This table covers 7 crystals that contain magnesium. Its columns hold the band gaps, which we obtain from revPBE+D3(BJ) calculations in VASP 6.6.1. The structures come from an earlier relaxation with PBEsol. We obtain the mean atomic mass from the formula alone, not from the calculations.

```
crystal,structure,band gap (eV),mean atomic mass (u)
Li2MgGeO4,C2/m,3.6,22
NaLiMgGeO4,C2/m,3.3,24
NaLiMgGeO4,Cm,3.2,24
Na2MgGeO4,C2/m,3.0,26
MgZnO2,R3m,1.8,30
Mg2Zn3CdO6,Cm,1.2,38
MgZn3Cd2O6,Cm,0.6,45
```

Crystals with a larger band gap mostly have a lower mean atomic mass. On average, the band gap is 3.3 eV for the 4 crystals that contain germanium and 1.2 eV for the others.